Crystals of space group Pm that contain germanium: lattice parameter c, volume per atom and density of states near the Fermi level

The data set covers 12 crystals of space group Pm that contain germanium. For each crystal it gives lattice parameter c, volume per atom and density of states near the Fermi level, calculated with PBEsol using VASP.

```
crystal       c (Å)  volume per atom (Å³)  DOS within 0.2 eV of the Fermi level (states/eV per atom)
Zn3Pt3Ge2    5.7590                15.604                                                      0.323
Zn3Pd3GeSn   5.7895                15.267                                                      0.287
CoNi2IrGe4   5.9151                13.666                                                      0.327
CoPd3Si2Ge2  6.0840                14.343                                                      0.294
PtIrSiGe     6.0946                15.111                                                      0.154
Ni2PdRuGe4   6.2098                14.197                                                      0.321
Zn3Au3GeSn   6.5150                17.630                                                      0.309
Ti2PdRuGe4   6.6297                15.783                                                      0.639
Zr2Ti2Si3Ge  6.7347                16.189                                                      0.287
ZrNiSiGe     6.8043                15.397                                                      0.550
Hf2Nb2Si3Ge  7.2278                16.126                                                      0.500
Ge3Sn4C      7.3560                25.376                                                      0.223
```

Knowing the lattice parameter c of a crystal here says little about its density of states near the Fermi level. The density of states near the Fermi level ranges from 0.154 states/eV per atom for PtIrSiGe to 0.639 states/eV per atom for Ti2PdRuGe4.